Crystals of space group I4/mmm that contain phosphorus: formation energy and density of states near the Fermi level

Below are 10 crystals of space group I4/mmm that contain phosphorus with their formation energy and density of states near the Fermi level. All values come from PBE calculations run in VASP.

```
crystal  formation energy (eV/atom)  DOS within 0.2 eV of the Fermi level (states/eV per atom)
CaFe2P2                       -0.86                                                       0.41
Pb4P                           0.10                                                       0.44
CsTi2P2                       -0.81                                                       0.63
LaFe2P2                       -1.00                                                       0.73
YNi2P2C                       -0.61                                                       0.51
LiAu2P2                       -0.12                                                       0.23
CsZr2P2                       -0.83                                                       0.51
CsV2P2                        -0.53                                                       0.93
CsHf2P2                       -0.74                                                       0.48
TaNb2P3                       -0.57                                                       0.77
```

No clear trend connects the formation energy with the density of states near the Fermi level here. Replacing the element by the next one down its group changes the formation energy in both directions: CsTi2P2 -0.81 eV/atom, CsZr2P2 -0.83 eV/atom, CsHf2P2 -0.74 eV/atom.